Calculations with PBEsol in VASP were made for 9 crystals that contain oxygen, and the effective electron mass and minimum direct gap obtained from them are listed below.

```
crystal     structure  electron mass (mₑ)  minimum direct gap (eV)
InAsOF5          C2/m               0.480                    1.554
NaLaTa2O7      P4/mmm               0.502                    2.263
SrGeH2O4        I-42d               0.419                    4.291
Ba3Si6N4O9         P3               0.426                    4.613
MgSc4CdO8       F-43m               0.432                    3.533
SnCO4            R-3m               0.527                    1.703
MgZn2In2O6        R3m               0.187                    0.904
ZrSn2Pb3O9       Amm2               0.454                    2.663
RbPb2IO6        Fm-3m               0.375                    1.986
```

Across these crystals, the minimum direct gap did not follow the effective electron mass in any recognisable way. The values of the effective electron mass spanned the range between MgZn2In2O6, with 0.187 mₑ, and SnCO4, with 0.527 mₑ.